Table of Debye temperature, elastic constant C13, bulk modulus and formation energy for crystals that contain thallium

For 6 crystals that contain thallium we computed the Debye temperature, elastic constant C13, bulk modulus and formation energy with PET-MAD-S 1.6 in UPET, and the results are collected in the table.

| crystal | structure | elastic Debye temperature (K) | C13 (GPa) | bulk modulus (GPa) | formation energy (eV/atom) |
|---|---|---|---|---|---|
| KTlCl2 | P-3m1 | 161.42 | 14.1 | 19.43 | −1.707 |
| Tl3Br2Cl | P-6m2 | 107.42 | 15.7 | 18.83 | −1.105 |
| HfTl2As2S6 | P-3 | 184.70 | 15.8 | 31.34 | −0.779 |
| Tl5CuSe8 | P-42m | 157.14 | 23.4 | 28.93 | −0.275 |
| Lu2ScTl9 | P-3m1 | 109.76 | 38.4 | 51.02 | −0.183 |
| TlCuTe2 | I-42d | 171.59 | 38.7 | 45.41 | −0.195 |

There is a tendency in the table: a higher elastic constant C13 mostly comes with a higher formation energy. Compare TlCuTe2 with Lu2ScTl9. Although TlCuTe2 has a higher elastic constant C13 (38.7 GPa versus 38.4 GPa), its formation energy is lower (−0.195 eV/atom versus −0.183 eV/atom). Sorted from the highest formation energy to the lowest formation energy, the list starts with Lu2ScTl9 at −0.183 eV/atom and ends with KTlCl2 at −1.707 eV/atom.